## Densities of states near the Fermi level of crystals that contain sulfur

For 12 crystals that contain sulfur I have computed the densities of states near the Fermi level with SCAN, using VASP. The results are collected in the table below. Before these calculations, I relaxed the structures with a different method, r2SCAN. Unlike the other columns, the mean atomic mass requires no calculation of the kind described here, since it is fixed by the formula.

| crystal | DOS within 0.2 eV of the Fermi level (states/eV per atom) | mean atomic mass (u) |
|---|---|---|
| TiMoS4 (Cmmm) | 0.71 | 45.3 |
| Ta2S5 (Cmmm) | 0.51 | 74.6 |
| Hf5Se3S (Cm) | 0.45 | 129.0 |
| MoPbS4 (Cmmm) | 0.43 | 71.9 |
| In3Te2S (I4/mmm) | 0.42 | 105.3 |
| LaTiSO2 (P4/mmm) | 0.37 | 50.2 |
| Mg3Ag2P2S (P4/mmm) | 0.35 | 47.8 |
| ZrHfTiS6 (P3m1) | 0.28 | 56.7 |
| Na4SrCS (P-6m2) | 0.19 | 32.0 |
| CdAu2GeS4 (Amm2) | 0.17 | 88.4 |
| Be2PbS3 (P-3m1) | 0.07 | 53.6 |
| Pb2SO (Pmma) | 0.03 | 115.6 |

- The density of states near the Fermi level ranges from 0.03 states/eV per atom for Pb2SO to 0.71 states/eV per atom for TiMoS4.
- I can see no clear relation between density of states near the Fermi level and mean atomic mass in this table.
- Averaged over the 3 crystals that contain lead, the density of states near the Fermi level is 0.18 states/eV per atom. For the remaining crystals the mean is 0.38 states/eV per atom.